For 12 films with (11-20) faces, the electron affinity and ionisation energy listed here come from calculations with PBEsol, carried out in CP2K 2026.2. The geometry of each crystal came from an earlier relaxation with PBE, a method other than the one used for the values here.

```
crystal	crystal structure	film	electron affinity (eV)	ionisation energy (eV)
ZnGeN2(11-20)	P3m1	8.0 Å	5.22	5.27
WSiC2(11-20)	R3m	6.2 Å	4.78	4.84
AlIn4Sb3N2(11-20)	R3m	6.2 Å	4.55	4.57
AlIn4P5(11-20)	R3m	4.1 Å	3.86	5.77
Li2ZnSi3(11-20)	P3m1	4.1 Å	3.79	3.88
MgZn4S5(11-20)	–	8 Å, S at the surface	3.64	6.18
SrSnSe2(11-20)	R-3m	6.6 Å	3.58	3.61
La2AgIrSb2(11-20)	R3m	7.1 Å	3.40	3.71
AlCuTe2(11-20)	R-3m	4.0 Å	3.34	5.22
AlN(11-20)	wurtzite	6.3 Å	3.26	5.96
LiCuHBr(11-20)	R3m	5.6 Å	2.88	5.16
LaLuO3(11-20)	P3m1	5.6 Å	1.38	4.00
```

The highest ionisation energy in the table belongs to MgZn4S5(11-20), at 6.18 eV, while SrSnSe2(11-20) sits at the other end with 3.61 eV. No consistent relation between the ionisation energy and the electron affinity emerges from these values. ZnGeN2(11-20) and AlCuTe2(11-20) are almost identical in ionisation energy, at 5.27 eV and 5.22 eV, yet their electron affinity differs clearly: 5.22 eV against 3.34 eV. Taken as a group, the 4 crystals that contain aluminium reach an average ionisation energy of 5.38 eV, whereas the rest average 4.58 eV.